Results for crystals of three elements (densities of states near the Fermi level)

What follows are calculated densities of states near the Fermi level for 15 crystals of three elements. I did the calculations in VASP at the r2SCAN+rVV10 level. All structures had been relaxed with PBE first, and I used them as they were. The column with the mean atomic mass is taken from the formula, not from the calculations.

| crystal | mean atomic mass (u) | DOS within 0.2 eV of the Fermi level (states/eV per atom) |
|---|---|---|
| InPt5As (P4/mmm) | 166.45 | 0.169 |
| AlPtIr (P3m1) | 138.09 | 0.345 |
| GaIn3Pt2 (P-4m2) | 134.06 | 0.384 |
| HgSnSe2 (R-3m) | 119.31 | 0.381 |
| Zr2HfIn (Heusler) | 118.94 | 1.454 |
| Zr4Hf3Si (Pmm2) | 116.06 | 0.933 |
| Co3PtTe4 (P2/m) | 110.28 | 0.649 |
| ZrHfMn (Imma) | 108.22 | 0.878 |
| Ge2Sn3C (I-4m2) | 85.57 | 0.135 |
| Ta2CrN3 (Immm) | 75.99 | 0.419 |
| Li2LuIn (Heusler) | 75.92 | 0.194 |
| BePbS2 (R-3m) | 70.08 | 0.058 |
| HfTi2N3 (I4/mmm) | 52.71 | 0.361 |
| Nb2CrSi6 (C222) | 45.15 | 0.387 |
| VSi2B (R3m) | 29.48 | 0.418 |

Mean atomic mass and density of states near the Fermi level don't seem to be connected here in any obvious way. Take HgSnSe2 and Zr2HfIn: the mean atomic mass hardly differs (119.31 u against 118.94 u), while the density of states near the Fermi level goes from 0.381 states/eV per atom to 1.454 states/eV per atom.